**Calculated defect formation energy and maximum shift of a host atom across point defects in crystals that contain zinc**

Below are calculated defect formation energy and maximum shift of a host atom for 10 point defects in crystals that contain zinc. The calculations used MACE-MPA-0 and ran in MACE 0.3.16.

<table>
<tr><th>crystal</th><th>crystal structure</th><th>defect</th><th>defect formation energy (eV)</th><th>max. shift of a host atom (Å)</th></tr>
<tr><td>ZnPb</td><td>CsCl type</td><td>O interstitial, cell of 33 atoms</td><td>−2.0</td><td>0.610</td></tr>
<tr><td>HfZn2Ge</td><td>P4/mmm</td><td>C interstitial, cell of 33 atoms</td><td>0.8</td><td>0.103</td></tr>
<tr><td>MgZnAg6</td><td>P4/mmm</td><td>Mg interstitial, cell of 33 atoms</td><td>0.9</td><td>2.857</td></tr>
<tr><td>ZnCu2GeS4</td><td>I-42m</td><td>Cu interstitial, cell of 33 atoms</td><td>1.2</td><td>0.154</td></tr>
<tr><td>ZnIn4CdO8</td><td>F-43m</td><td>Zn interstitial, cell of 29 atoms</td><td>2.3</td><td>1.315</td></tr>
<tr><td>Mg2Zn3O5</td><td>R3m</td><td>Zn-on-Mg antisite (site 2 of 2), cell of 30 atoms</td><td>2.3</td><td>0.036</td></tr>
<tr><td>Zn2SeS</td><td>P3m1</td><td>Zn vacancy (next to 1 S and 3 Se), cell of 35 atoms</td><td>2.7</td><td>0.190</td></tr>
<tr><td>MgZnO2</td><td>P3m1</td><td>O vacancy (next to 1 Mg and 3 Zn), −4.5% biaxial strain in the (0001) plane, cell of 35 atoms</td><td>4.3</td><td>0.300</td></tr>
<tr><td>CaMgZnO3</td><td>P3m1</td><td>O vacancy (next to 3 Mg and 1 Zn), cell of 23 atoms</td><td>5.5</td><td>0.401</td></tr>
<tr><td>Mg2ZnO3</td><td>P-3m1</td><td>O vacancy (next to 3 Mg and 3 Zn), cell of 23 atoms</td><td>5.7</td><td>0.160</td></tr>
</table>

In this set, the maximum shift of a host atom does not track the defect formation energy. The two seem unrelated. The Mg interstitial in MgZnAg6 has the largest maximum shift of a host atom in the table, at 2.857 Å. The Zn-on-Mg antisite in Mg2Zn3O5 has the smallest, at 0.036 Å.

Two points about the defects. They are neutral, and their energies are for atoms exchanged with the pure elements.